Tabulated maximum atomic spin moment and maximum gap near the Fermi level for point defects in crystals that contain oxygen

The table that follows gives calculated values of maximum atomic spin moment and maximum gap near the Fermi level for 6 point defects in crystals that contain oxygen. All calculations were run in GPAW 26.7.0 with PBEsol+D3. Relaxation of the crystal structures had been carried out with PBE before the present calculations.

```
crystal  crystal structure                        defect  max. spin moment of an atom (μB)  max. gap near the Fermi level (eV)
SiO2                C222_1                        25% Ga                              0.20                                4.71
Al4SiO8               C2/m                       6.25% N                              0.24                                3.60
ZnBeO2               I-42d  Zn vacancy, cell of 31 atoms                              0.28                                2.24
Si2N2O              Cmc2_1    As-doped, cell of 30 atoms                              0.30                                2.83
NaNO3                 R-3c    Hg-doped, cell of 40 atoms                              0.34                                1.46
SiGeO4                P2/c  Ge vacancy, cell of 23 atoms                              0.36                                2.67
```

Within this set, the Ge vacancy in SiGeO4 shows the largest maximum atomic spin moment and SiO2 with 25% Ga the smallest. Where the maximum atomic spin moment is larger, the maximum gap near the Fermi level is usually smaller. A comparison of As-doped Si2N2O with the Zn vacancy in ZnBeO2 runs the other way. With 0.30 μB against 0.28 μB, the maximum atomic spin moment of As-doped Si2N2O is larger, while its maximum gap near the Fermi level, 2.83 eV against 2.24 eV, is larger.